This memo reports maximum atomic spin moment and density of states near the Fermi level for 13 films with (111) faces. All values come from revPBE calculations in FLEUR. Before these runs, PBEsol relaxes each crystal structure.

| crystal | crystal structure | film | max. spin moment of an atom (μB) | DOS within 0.2 eV of the Fermi level (states/eV per atom) |
|---|---|---|---|---|
| MnPt3(111) | Cu3Au type | 4.5 Å | 4.0 | 1.075 |
| Fe2Ni3Pt3(111) | – | 8 Å, Pt at the surface | 3.0 | 0.764 |
| FeNi3(111) | – | 8 Å, Ni at the surface | 2.9 | 0.799 |
| Fe(111) | bcc | 4.9 Å | 2.8 | 1.246 |
| Fe3Ni(111) | Cu3Au type | 8.1 Å | 2.7 | 1.224 |
| Fe3Ge(111) | Cu3Au type | 4.1 Å | 2.4 | 1.003 |
| Pr(111) | fcc | 5.2 Å | 2.2 | 6.064 |
| Mn3Ge(111) | Cu3Au type | 10.4 Å | 2.2 | 1.152 |
| CoPt(111) | – | 8 Å, Pt at the surface | 1.8 | 0.890 |
| Co(111) | – | 8 Å, Co at the surface | 1.8 | 0.734 |
| CoAg(111) | – | 8 Å, Ag at the surface | 1.7 | 0.428 |
| CoRu(111) | – | 8 Å, Ru at the surface | 1.3 | 1.533 |
| VPt3(111) | Cu3Au type | 4.5 Å | 0.3 | 0.948 |

The density of states near the Fermi level gives no useful indication of the maximum atomic spin moment here. Pr(111) tops the table in density of states near the Fermi level with 6.064 states/eV per atom. CoAg(111) sits at the bottom with 0.428 states/eV per atom.